**Crystals that contain oxygen compared by band gap and effective hole mass**

This table holds band gap and effective hole mass for 12 crystals that contain oxygen. The values come from r2SCAN calculations run in VASP 6.6.1.

| crystal | structure | band gap (eV) | hole mass (mₑ) |
|---|---|---|---|
| Th2SiGeO8 | I-4m2 | 5.1 | 1.4 |
| Al3InO6 | Cm | 4.0 | 3.0 |
| Si3Sn2O10 | Imm2 | 3.9 | 3.0 |
| SrZr2PbO6 | Cmmm | 3.5 | 0.6 |
| Ca5ZnO6 | P-6m2 | 2.7 | 3.6 |
| Ca3ZnO4 | P-6m2 | 2.5 | 2.0 |
| Hf2N2O | C2/m | 2.4 | 0.9 |
| Ta2NbTl3B2O12 | Amm2 | 2.4 | 1.1 |
| Ca2NbBiO6 | I4/m | 2.3 | 0.4 |
| HfTiPb2O6 | P4/mmm | 2.0 | 0.5 |
| Ti2SnPbO6 | P4mm | 1.1 | 0.5 |
| Sc2TeO2 | I4/mmm | 0.4 | 0.4 |

The band gap and the effective hole mass tend to rise together: a larger band gap usually comes with a larger effective hole mass. Th2SiGeO8 and Ca5ZnO6 go against this. The band gap is 5.1 eV for Th2SiGeO8 and 2.7 eV for Ca5ZnO6, while the effective hole mass is 1.4 mₑ for Th2SiGeO8 and 3.6 mₑ for Ca5ZnO6, so Th2SiGeO8 has the smaller effective hole mass despite its larger band gap.